# Maximum gap near the Fermi level and maximum atomic spin moment of point defects in crystals that contain germanium

Each row is one of 11 point defects in crystals that contain germanium. The columns give the maximum gap near the Fermi level and maximum atomic spin moment. These were calculated in VASP with HSE06. Relaxation of the structures was done earlier, with r2SCAN.

<table>
<tr><th>crystal</th><th>crystal structure</th><th>defect</th><th>max. gap near the Fermi level (eV)</th><th>max. spin moment of an atom (μB)</th></tr>
<tr><td>Ge3N4</td><td>P31c</td><td>Ge vacancy (site 1 of 2), cell of 27 atoms</td><td>0.70</td><td>0.784</td></tr>
<tr><td>SiGe5N8</td><td>I-4</td><td>6.25% O</td><td>1.43</td><td>0.352</td></tr>
<tr><td>Ge2SnN4</td><td>Cc</td><td>25% Fe</td><td>1.46</td><td>3.886</td></tr>
<tr><td>Zn4GeSnO8</td><td>F-43m</td><td>Zn vacancy, cell of 27 atoms</td><td>1.85</td><td>0.239</td></tr>
<tr><td>CdGeO3</td><td>R-3</td><td>25% Sb</td><td>2.40</td><td>0.152</td></tr>
<tr><td>Mg2GeO4</td><td>spinel</td><td>Ag-doped, cell of 56 atoms</td><td>2.40</td><td>0.484</td></tr>
<tr><td>GeO2</td><td>P4_12_12</td><td>Fe-doped, cell of 24 atoms</td><td>2.41</td><td>3.388</td></tr>
<tr><td>Si3Ge2SnN8</td><td>Pm</td><td>Cr-doped, cell of 28 atoms</td><td>2.63</td><td>1.940</td></tr>
<tr><td>GeNi2O4</td><td>spinel</td><td>Al-doped, cell of 28 atoms</td><td>3.11</td><td>1.701</td></tr>
<tr><td>Ge2SiN4</td><td>P2_1/m</td><td>In-doped, cell of 28 atoms</td><td>3.20</td><td>0.322</td></tr>
<tr><td>ZrHf2GeO8</td><td>I-42m</td><td>F interstitial, cell of 25 atoms</td><td>4.85</td><td>0.254</td></tr>
</table>

The maximum gap near the Fermi level is largest for the F interstitial in ZrHf2GeO8 (4.85 eV) and smallest for the Ge vacancy in Ge3N4 (0.70 eV). The maximum gap near the Fermi level and the maximum atomic spin moment show no clear relation in this table.